## Table of Fermi velocity and density of states near the Fermi level for crystals of two elements

I calculated the Fermi velocity and density of states near the Fermi level of 16 crystals of two elements with PBE, using Elk, and collect the results in the table below. All calculations start from structures that I relaxed previously with PBEsol. I obtained the mean atomic mass from the chemical formula alone, not from the calculations.

```
crystal               mean atomic mass (u)  mean Fermi velocity (×10⁵ m/s)  DOS within 0.2 eV of the Fermi level (states/eV per atom)
NaGe2 (CdI2 type)                    56.08                           5.070                                                        0.5
CoTe (NiAs type)                     93.27                           3.730                                                        0.8
LiPt (WC type)                      101.01                           8.640                                                        0.3
BaAs2 (P6/mmm)                       95.72                           4.133                                                        0.5
Al2Mo (P4/mmm)                       49.97                           4.269                                                        0.5
TaAs (wurtzite)                     127.94                           4.383                                                        1.1
WAs2 (I4/mmm)                       111.23                           5.240                                                        0.7
Ga2Au (antifluorite)                112.14                          11.287                                                        0.3
SiGe (NiAs type)                     50.36                          11.044                                                        0.4
AlMo (R-3m)                          61.47                           5.842                                                        0.6
Cu3Pt (Pmmm)                         96.43                           6.754                                                        0.3
Be3In (P-6m2)                        35.46                           8.036                                                        0.3
AlAs (P6_3/mmc)                      50.95                           4.489                                                        0.2
MoN (WC type)                        54.98                           6.408                                                        0.5
TiZn3 (Cu3Au type)                   61.00                           3.578                                                        0.8
ZrTa (Cmmm)                         136.09                           4.241                                                        1.6
```

The calculated Fermi velocity is lowest for TiZn3, with 3.578 ×10⁵ m/s, and highest for Ga2Au, with 11.287 ×10⁵ m/s. Crystals with a higher density of states near the Fermi level tend to have a lower Fermi velocity, although the trend is not strict.

The trend breaks down for SiGe relative to AlAs. Its density of states near the Fermi level is higher, at 0.4 states/eV per atom against 0.2 states/eV per atom, but its Fermi velocity is higher, at 11.044 ×10⁵ m/s against 4.489 ×10⁵ m/s. I also find the opposite behaviour for WAs2 and BaAs2, where the higher density of states near the Fermi level belongs to WAs2 (0.7 states/eV per atom, compared with 0.5 states/eV per atom for BaAs2) but the Fermi velocity of WAs2, 5.240 ×10⁵ m/s, is higher than the 4.133 ×10⁵ m/s obtained for BaAs2.